For 20 crystals of four elements, minimum direct gap and longitudinal speed of sound were calculated with VASP 6.6.1 at the PBEsol level, and the results are collected below.

| crystal | structure | minimum direct gap (eV) | longitudinal speed of sound (km/s) |
|---|---|---|---|
| NaLiB2C2 | P-6m2 | 0.954 | 11.3 |
| TiSi2SnO8 | Pmmm | 1.415 | 9.0 |
| Sc2AlInN4 | R3m | 1.526 | 8.4 |
| AlB2AsP2 | I-4m2 | 0.554 | 8.4 |
| YSc2InN4 | Cmmm | 0.693 | 7.7 |
| YScC3N6 | Cm | 2.233 | 7.4 |
| MgAlInO4 | R3m | 2.784 | 7.3 |
| Y2AsPO8 | I-4m2 | 4.217 | 7.0 |
| Sc2TiSnO7 | Cm | 4.190 | 6.8 |
| Mg2ZnCdO4 | R-3m | 1.751 | 6.7 |
| SrSnB2O6 | R-3 | 4.305 | 6.3 |
| SrLiGaP2 | I-4m2 | 0.791 | 5.0 |
| Li2Be2SbAs | P-6m2 | 1.379 | 4.8 |
| AlGaInAs3 | P3m1 | 0.162 | 4.7 |
| Ta2SbAsO8 | P1 | 2.545 | 4.5 |
| ScInAg2S4 | P2/m | 1.323 | 3.8 |
| K2Na2Br2O | I4/mmm | 1.137 | 3.5 |
| Pb4TeSeS2 | C2/m | 0.328 | 3.4 |
| GaInTeS | Pmn2_1 | 0.979 | 3.2 |
| Cs2AgAsBr6 | Fm-3m | 1.785 | 3.1 |

The highest longitudinal speed of sound in the table belongs to NaLiB2C2, at 11.3 km/s, and the lowest to Cs2AgAsBr6, at 3.1 km/s. In this table, longitudinal speed of sound and minimum direct gap show no clear relation to each other.